Effective electron mass, volume per atom and formation energy for a set of crystals that contain arsenic

The table below lists the effective electron mass, volume per atom and formation energy of 7 crystals that contain arsenic, as calculated with r2SCAN in the unnamed code.

| crystal | structure | electron mass (mₑ) | volume per atom (Å³) | formation energy (eV/atom) |
|---|---|---|---|---|
| Ba2MgAs2 | Cmc2_1 | 0.433 | 32.76 | -1.2721 |
| CaSiAs2 | I-42d | 0.464 | 24.14 | -0.7031 |
| Al2AsP | Ima2 | 0.304 | 21.68 | -0.6837 |
| ScAl2Ga3As6 | P31m | 0.102 | 23.80 | -0.5821 |
| Na4Zn3HgAs4 | I-42m | 0.091 | 21.07 | -0.4583 |
| In5As3P2 | R3m | 0.030 | 27.37 | -0.3791 |
| Si3As3N | P6_3/m | 0.301 | 20.29 | -0.0744 |

As a rule, the crystals with the higher formation energy are those with the smaller effective electron mass. An exception is found in Si3As3N and Na4Zn3HgAs4: Si3As3N has the higher formation energy of the two (-0.0744 eV/atom against -0.4583 eV/atom), yet its effective electron mass is larger than that of Na4Zn3HgAs4 (0.301 mₑ against 0.091 mₑ).